Results for films with (11-20) faces: ionisation energy, band gap and electron affinity

Each row below is one of 10 films with (11-20) faces, with its ionisation energy, band gap and electron affinity as calculated by CP2K using rev-vdW-DF2. The structures used here were relaxed beforehand with PBE.

```
crystal            crystal structure             film  ionisation energy (eV)  band gap (eV)  electron affinity (eV)
CaGa2As2(11-20)                 R-3m            8.1 Å                    3.89           0.16                    3.73
HfSiC2(11-20)                    R3m            9.9 Å                    3.90           0.76                    3.14
TaSiC2(11-20)                    R3m            6.4 Å                    4.51           0.20                    4.30
SiGe(11-20)                     P3m1  7.9 Å, H-capped                    4.78           1.35                    3.44
AlBN2(11-20)                     R3m            7.2 Å                    5.03           1.87                    3.16
Ge5Sn(11-20)                    P3m1  4.2 Å, H-capped                    5.12           1.60                    3.51
Al2GaSbAs2(11-20)               P3m1            8.4 Å                    5.16           0.96                    4.19
Ga4InAs2P3(11-20)                R3m            6.0 Å                    5.26           0.50                    4.76
ZnHgS2(11-20)                   P3m1            6.0 Å                    6.15           1.69                    4.46
Zn3Cd2S5(11-20)                  R3m            7.9 Å                    6.28           1.95                    4.33
```

Of all entries, HfSiC2(11-20) has the smallest electron affinity and Ga4InAs2P3(11-20) the largest, at 3.14 eV and 4.76 eV respectively. Looking at ionisation energy and electron affinity side by side, most crystals with a higher ionisation energy also show a larger electron affinity.

An example that goes the other way: the ionisation energy of AlBN2(11-20) (5.03 eV) is higher than that of CaGa2As2(11-20) (3.89 eV), and still AlBN2(11-20) has a smaller electron affinity, 3.16 eV compared with 3.73 eV. Ge5Sn(11-20) likewise does not follow the tendency when set against TaSiC2(11-20). With 5.12 eV, its ionisation energy is higher than the 4.51 eV of TaSiC2(11-20), while its electron affinity is smaller, at 3.51 eV compared with 4.30 eV.